**Crystals that contain gold compared by density, volume per atom and formation energy**

The rows hold 17 crystals that contain gold. Their density, volume per atom and formation energy are calculated values, obtained with r2SCAN in VASP 6.6.1. Unlike the other values, mean atomic mass is taken directly from the formula.

```
crystal        structure  density (g/cm³)  volume per atom (Å³)  mean atomic mass (u)  formation energy (eV/atom)
KGa2AuTe4            I-4            5.554                 33.11                   111                       -0.43
In5AuSe8           F-43m            6.298                 26.42                   100                       -0.60
InAuS2              R-3m            6.543                 23.85                    94                       -0.54
GaAuIN               R3m            7.655                 22.11                   102                        0.18
CsNaAu2           P4/mmm            7.794                 29.29                   137                       -0.29
ScAuSn      half-Heusler            8.847                 22.56                   120                       -0.86
Cu3AuSn4            C2/m            9.079                 19.72                   108                       -0.03
AgAuSn2             P3m1            9.761                 23.06                   136                       -0.04
RbCd6Au4           P-6m2           10.210                 22.88                   141                       -0.23
In5Ag2Au3             Pm           10.577                 21.68                   138                       -0.14
Mg2AlGaAu4         P-6m2           10.798                 17.94                   117                       -0.50
AuO2            fluorite           11.214                 11.30                    76                        0.49
Ag9AuBi2            Cmmm           11.301                 19.42                   132                        0.06
InAu                  Pm           11.928                 21.70                   156                       -0.18
SrAu5             P6/mmm           13.886                 21.37                   179                       -0.49
AgAu             WC type           14.489                 17.47                   152                       -0.05
Au8GePb3           P-4m2           14.824                 21.19                   189                        0.03
```

Crystals with a larger volume per atom tend to have a lower density. One exception is Au8GePb3. Its volume per atom is larger than that of AuO2, 21.19 Å³ against 11.30 Å³. Yet its density is higher, 14.824 g/cm³ against 11.214 g/cm³.

Mean atomic mass decides this case. It is 189 u for Au8GePb3 and 76 u for AuO2. Density is that mass over the volume per atom, so Au8GePb3 is denser despite its larger volume per atom. The volume per atom of KGa2AuTe4 is the largest here, at 33.11 Å³. That of AuO2 is the smallest, at 11.30 Å³.